What follows is a table of 9 arsenic vacancies. The outward shift of the neighbours, defect formation energy and maximum shift of a host atom given for each were calculated in MACE 0.3.16 with MACE-MPA-0.

```json
[
  {"crystal": "AlGaSbAs", "crystal structure": "R3m", "defect": "As vacancy, cell of 27 atoms", "mean outward shift of neighbours (Å)": -0.6, "defect formation energy (eV)": 2.4, "max. shift of a host atom (Å)": 1.898},
  {"crystal": "Al4Sb2AsP", "crystal structure": "R3m", "defect": "As vacancy, cell of 31 atoms", "mean outward shift of neighbours (Å)": -0.5, "defect formation energy (eV)": 3.0, "max. shift of a host atom (Å)": 1.561},
  {"crystal": "CaAuAs", "crystal structure": "P6_3/mmc", "defect": "As vacancy, cell of 23 atoms", "mean outward shift of neighbours (Å)": -0.8, "defect formation energy (eV)": 1.9, "max. shift of a host atom (Å)": 0.766},
  {"crystal": "Al4BAs5", "crystal structure": "R3m", "defect": "As vacancy (site 2 of 5), cell of 29 atoms", "mean outward shift of neighbours (Å)": 0.6, "defect formation energy (eV)": 1.5, "max. shift of a host atom (Å)": 0.761},
  {"crystal": "Ga3In3As5P", "crystal structure": "Pmm2", "defect": "As vacancy (site 2 of 3), cell of 23 atoms", "mean outward shift of neighbours (Å)": -0.4, "defect formation energy (eV)": 2.2, "max. shift of a host atom (Å)": 0.646},
  {"crystal": "Al2Ga2InAs5", "crystal structure": "R3m", "defect": "As vacancy (next to 1 Ga and 3 In), cell of 29 atoms", "mean outward shift of neighbours (Å)": -0.5, "defect formation energy (eV)": 1.3, "max. shift of a host atom (Å)": 0.552},
  {"crystal": "In2AsN", "crystal structure": "P-4m2", "defect": "As vacancy, cell of 31 atoms", "mean outward shift of neighbours (Å)": -0.2, "defect formation energy (eV)": 0.1, "max. shift of a host atom (Å)": 0.510},
  {"crystal": "RuSbAs", "crystal structure": "Pmn2_1", "defect": "As vacancy, −1% biaxial strain in the (010) plane, cell of 23 atoms", "mean outward shift of neighbours (Å)": 0.0, "defect formation energy (eV)": 3.2, "max. shift of a host atom (Å)": 0.265},
  {"crystal": "ZrAs", "crystal structure": "P6_3/mmc", "defect": "As vacancy (site 2 of 2), cell of 31 atoms", "mean outward shift of neighbours (Å)": 0.1, "defect formation energy (eV)": 3.6, "max. shift of a host atom (Å)": 0.063}
]
```

The outward shift of the neighbours spans a range from -0.8 Å for the As vacancy in CaAuAs up to 0.6 Å for the As vacancy in Al4BAs5. As a broad tendency, the crystals with the larger outward shift of the neighbours are those with the smaller maximum shift of a host atom, but the tendency admits exceptions. Compare the As vacancy in Al4BAs5 with the As vacancy in In2AsN. The outward shift of the neighbours is 0.6 Å for the As vacancy in Al4BAs5 and -0.2 Å for the As vacancy in In2AsN, so that of the As vacancy in Al4BAs5 is larger. Even so, the maximum shift of a host atom of the As vacancy in Al4BAs5, 0.761 Å, is larger than that of the As vacancy in In2AsN, 0.510 Å. Taking the 3 crystals that contain gallium on their own, we find a mean outward shift of the neighbours of -0.5 Å. For the remaining crystals the mean is -0.1 Å. The energies below are for neutral defects, with the pure elements serving as the source and sink of atoms.